# Volume per atom and band gap of crystals that contain oxygen

Listed below are 8 crystals that contain oxygen with their volume per atom and band gap, all calculated with PBEsol using VASP.

| crystal | structure | volume per atom (Å³) | band gap (eV) |
|---|---|---|---|
| TiSiO4 | P2_1/c | 9.1 | 1.45 |
| ZrHf3O8 | P4/mmm | 10.6 | 3.49 |
| La4Al3GaO12 | R-3 | 11.0 | 4.13 |
| HfSnO4 | P-4m2 | 11.2 | 1.86 |
| Hf2NbVO8 | Cmm2 | 11.6 | 0.00 |
| Cr2TlBiO6 | Pmm2 | 12.7 | 0.00 |
| K2MgHfO4 | C2/m | 13.4 | 3.72 |
| BaSnP2O8 | C2/m | 14.2 | 3.92 |

No clear trend links the volume per atom to the band gap here. The volume per atom is almost equal for La4Al3GaO12 and HfSnO4, at 11.0 Å³ and 11.2 Å³. Their band gaps differ clearly, at 4.13 eV and 1.86 eV.